Using SevenNet, the minimum optical phonon frequency and density were calculated at the SevenNet-l3i5+D3(BJ) level for 11 crystals of four elements, and the values are summarised in the following table.

| crystal | min. optical phonon at Γ (cm⁻¹) | density (g/cm³) |
|---|---|---|
| SrZrAl2O6 (R32) | -212 | 5.35 |
| Ca2ZrHfO6 (P4/mmm) | -163 | 5.32 |
| Ba7CaHf8O24 (Pm-3m) | -84 | 8.06 |
| Y2AlGaO6 (Cm) | -74 | 5.05 |
| NaZnBO3 (C2/c) | -53 | 3.99 |
| MgHf2ZnO6 (Pmc2_1) | -44 | 8.02 |
| Ga4SbAs4P (Cm) | -27 | 5.13 |
| GeSnBi4Te8 (Cm) | 30 | 7.51 |
| K2CdI2F2 (P4/mmm) | 39 | 3.80 |
| BaSrZr2O6 (Pmm2) | 48 | 5.62 |
| Ba2HgB2O6 (R-3m) | 71 | 6.21 |

We find no evident correlation between the minimum optical phonon frequency and the density across these crystals. Of the crystals considered, Ba2HgB2O6 has the highest minimum optical phonon frequency, at 71 cm⁻¹, whereas SrZrAl2O6, at -212 cm⁻¹, has the lowest.

Negative entries in the table denote imaginary phonon frequencies, which indicate that the structure is not stable in this form.